For 8 crystals that contain oxygen, the table gives the minimum direct gap and volume per atom. These are calculated values, obtained with rMS-RPBEl in VASP 6.6.1.

```json
[
  {"crystal": "HfGeO4", "structure": "Cmmm", "minimum direct gap (eV)": 1.9, "volume per atom (Å³)": 11.2},
  {"crystal": "MgGeO3", "structure": "Cmcm", "minimum direct gap (eV)": 3.0, "volume per atom (Å³)": 9.4},
  {"crystal": "HfPbO3", "structure": "R3m", "minimum direct gap (eV)": 3.2, "volume per atom (Å³)": 14.5},
  {"crystal": "PbZrO3", "structure": "R3m", "minimum direct gap (eV)": 3.3, "volume per atom (Å³)": 15.1},
  {"crystal": "SiPbO3", "structure": "cubic perovskite", "minimum direct gap (eV)": 3.4, "volume per atom (Å³)": 10.4},
  {"crystal": "ZrO2", "structure": "P2_1/c", "minimum direct gap (eV)": 4.0, "volume per atom (Å³)": 12.1},
  {"crystal": "Sr2SiO4", "structure": "I4/mmm", "minimum direct gap (eV)": 5.0, "volume per atom (Å³)": 12.5},
  {"crystal": "Ca2SiO4", "structure": "I4/mmm", "minimum direct gap (eV)": 5.6, "volume per atom (Å³)": 11.0}
]
```

The minimum direct gap is largest for Ca2SiO4, at 5.6 eV, and smallest for HfGeO4, at 1.9 eV. In this table, the minimum direct gap and the volume per atom show no clear relation to each other. Splitting the table in two, we find a mean minimum direct gap of 4.7 eV for the 3 crystals that contain silicon and of 3.1 eV for the rest.